**Calculated maximum shift of a host atom, maximum gap near the Fermi level and defect formation energy for point defects in crystals that contain sulfur**

The table below lists the maximum shift of a host atom, maximum gap near the Fermi level and defect formation energy of 13 point defects in crystals that contain sulfur, calculated with PBEsol in the unnamed plane-wave code.

| crystal | crystal structure | defect | max. shift of a host atom (Å) | max. gap near the Fermi level (eV) | defect formation energy (eV) |
|---|---|---|---|---|---|
| In5AgSe4S4 | P-42m | S-on-Se antisite, cell of 28 atoms | 0.06 | 0.221 | −0.11 |
| ZnCd3SeS3 | Ima2 | O interstitial, cell of 33 atoms | 0.45 | 0.832 | −0.10 |
| Cd3SeS2 | P3m1 | Ne interstitial, cell of 55 atoms | 0.11 | 0.645 | 0.93 |
| Sn3Se5S | – | Se vacancy (site 1 of 5), sheet, cell of 26 atoms | 0.51 | 0.423 | 1.25 |
| KBiS2 | R-3m | Cu interstitial, cell of 29 atoms | 0.24 | 1.279 | 1.63 |
| ZnCd3Te2S2 | Cmm2 | Cd-on-Te antisite, cell of 32 atoms | 0.82 | 0.876 | 1.90 |
| Zn3Hg2S5 | R3m | Hg vacancy (site 1 of 2), cell of 29 atoms | 0.38 | 0.693 | 1.95 |
| PbSb2S3O3 | Cm | O vacancy (site 1 of 2), cell of 26 atoms | 0.43 | 0.758 | 2.71 |
| Cd2SeS | P-4m2 | Se vacancy, cell of 31 atoms | 0.47 | 1.511 | 2.79 |
| Na2SO4 | Fddd | Na interstitial, cell of 43 atoms | 0.47 | 4.942 | 2.92 |
| SiS | – | S-on-Si antisite, sheet, cell of 48 atoms | 0.59 | 0.259 | 3.28 |
| FeS2 | Pnnm | Fe vacancy, cell of 23 atoms | 0.07 | 0.210 | 3.35 |
| NbCu3S4 | P-43m | Nb vacancy, cell of 31 atoms | 0.15 | 1.085 | 5.84 |

Sorting the crystals by defect formation energy did not bring the maximum gap near the Fermi level into any clear order. Taking only the 5 crystals that contain selenium gave a mean defect formation energy of 0.95 eV. The other crystals averaged 2.95 eV. The defects were neutral, and their energies are for atoms exchanged with the pure elements.